Below are the change in volume per atom and distance to the site's neighbours of 16 point defects in crystals that contain zirconium, obtained from PBE+D3(BJ) calculations in VASP 6.6.1.

```
crystal     crystal structure                                           defect  change in volume (%)  mean distance to neighbours (Å)
ZrSnSe2S2                P3m1                       Bi-doped, cell of 24 atoms                  1.25                           2.7355
ZrHfBr3Cl3               P31m                                         16.7% Se                  1.12                           2.5504
ZrTe2               CdI2 type  5.56% I, +1% biaxial strain in the (0001) plane                  0.69                           2.9710
ZrCl3                P6_3/mcm                                         16.7% Hf                  0.48                           2.5069
Zr2AlAsTe2              P-4m2                                         12.5% Ge                  0.01                           2.7840
ZrTeSe                  P-3m1                       Cl-doped, cell of 24 atoms                 −0.30                           2.6884
ZrHfTiSe6                P3m1                       Sc-doped, cell of 36 atoms                 −0.34                           2.6635
ZrNCl                    R-3m                        S-doped, cell of 24 atoms                 −0.47                           2.8489
ZrSe2               CdI2 type   25% In, +1% biaxial strain in the (0001) plane                 −1.13                           2.7606
ZrHf2S6                 P-3m1                        P-doped, cell of 36 atoms                 −1.32                           2.5621
ZrBr3                P6_3/mcm                       Nb-doped, cell of 24 atoms                 −1.34                           2.6539
Zr2HfSe6                 C2/m                       Ta-doped, cell of 36 atoms                 −1.65                           2.6044
ZrHfSe4                P2_1/m                                          6.25% P                 −1.84                           2.5378
ZrHfTeS3                 P3m1                                         16.7% As                 −1.89                           2.7456
ZrHfTe2Se2               P2/m                                           25% Sb                 −2.27                           2.9005
Zr2Te3Se                 P3m1                                           25% Nb                 −3.67                           2.8102
```

The smallest change in volume per atom, −3.67 %, belongs to Zr2Te3Se with 25% Nb, and the largest, 1.25 %, to Bi-doped ZrSnSe2S2. Ranked by distance to the site's neighbours, the crystals show no orderly sequence in change in volume per atom. Of the crystals listed, 3 contain chlorine. Their change in volume per atom averages 0.38 %, that of the others −1.06 %.